Listed here are 20 crystals of four elements with their Young's modulus, bulk modulus and minimum optical phonon frequency, calculated at the MACE-MPA-0 level using MACE.

\begin{tabular}{lrrrr}
\hline
crystal & structure & Young's modulus (GPa) & bulk modulus (GPa) & min. optical phonon at Γ (cm⁻¹) \\
\hline
TaMo2Si5Ge & Cm & 369.36 & 219.4 & 144.4 \\
CrFeSiGe & P2\_1 & 205.99 & 128.6 & 106.1 \\
SrSc2SnO6 & R3 & 161.02 & 133.4 & 116.2 \\
Ta3Nb4VC4 & P3m1 & 284.38 & 262.7 & 40.4 \\
MgZnPt6O8 & Pm-3 & 119.30 & 193.9 & 39.7 \\
ZrHf2C2N & P3m1 & 455.51 & 271.6 & 100.8 \\
Hf3Co3Si2Ge & P-6 & 238.38 & 187.7 & 89.2 \\
TiTaNbRu9 & P4mm & 247.94 & 245.9 & 54.1 \\
Li4Au2SnPb & R3m & 51.91 & 51.1 & 33.4 \\
Al2CoCuRu2 & Cmmm & 235.85 & 181.7 & 80.3 \\
Zr4Al2CO & P-3m1 & 167.99 & 126.5 & 66.8 \\
Zr2VCN2 & I4mm & 336.70 & 233.3 & 68.3 \\
Ti2Mo2CN3 & P3m1 & 339.99 & 334.7 & 68.4 \\
GdY3Ni4Sb4 & P-43m & 138.60 & 96.5 & 83.7 \\
Al6As3P2N & P3m1 & 74.79 & 85.2 & 50.1 \\
Sc3AlGaN5 & R3m & 308.87 & 212.3 & 95.5 \\
Cs4VBiCl12 & R-3m & 10.07 & 5.1 & 17.2 \\
Mn2CoAgSb2 & R3m & 70.21 & 85.9 & 64.2 \\
Sr2Mg3As2O2 & I4/mmm & 116.25 & 67.6 & 87.2 \\
Zn4CdSeS4 & R3m & 67.87 & 61.0 & 34.6 \\
\hline
\end{tabular}

Of the crystals in the table, Ti2Mo2CN3 has the highest bulk modulus (334.7 GPa) and Cs4VBiCl12 the lowest (5.1 GPa). The table shows a general trend of higher bulk moduli in crystals with higher Young's moduli. Compared with MgZnPt6O8, CrFeSiGe has a higher Young's modulus, 205.99 GPa against 119.30 GPa. Its bulk modulus, however, is lower: 128.6 GPa for CrFeSiGe and 193.9 GPa for MgZnPt6O8. The 5 crystals that contain carbon have a mean bulk modulus of 245.8 GPa, and the others one of 130.4 GPa.